## Mean nearest-neighbour distance, formation energy and density across crystals of three elements

Using VASP and PBEsol, the mean nearest-neighbour distance, formation energy and density were calculated for 12 crystals of three elements, as listed in the table below. The mean atomic mass in the table is not a calculated result. It follows directly from the formula.

```
crystal	structure	mean nearest-neighbour distance (Å)	formation energy (eV/atom)	mean atomic mass (u)	density (g/cm³)
CrMo2B12	Immm	1.84	-0.2372	25	5.139
NaCuTe	P4/nmm	2.83	-0.4588	71	5.379
Lu2Al8Co	P4/mmm	2.70	-0.4526	57	5.539
Al10CoW	R-3	2.66	-0.0914	43	4.789
AlFe2Si	Heusler	2.40	-0.5616	42	6.471
Zn4Se3S	P4/mmm	2.55	-0.4314	66	6.199
Al4CoCu	P4/mmm	2.43	-0.2254	38	4.181
Pb3SbP	P2	2.92	0.2056	155	7.640
TaSbSe5	P2/m	2.56	-0.1055	100	6.062
Si4Ge5Sn3	P3m1	2.47	0.1120	69	4.698
Ga6AsP5	C222	2.36	-0.3867	54	4.379
Zn3HgSe4	R3m	2.46	-0.5259	89	6.178
```

A higher mean atomic mass tends to come with a larger mean nearest-neighbour distance in this table. It does not hold for Zn3HgSe4 and Lu2Al8Co. Here the crystal with the higher mean atomic mass, Zn3HgSe4 (89 u against 57 u), is also the one whose mean nearest-neighbour distance is smaller (2.46 Å against 2.70 Å). The largest mean nearest-neighbour distance belongs to Pb3SbP, and the smallest to CrMo2B12.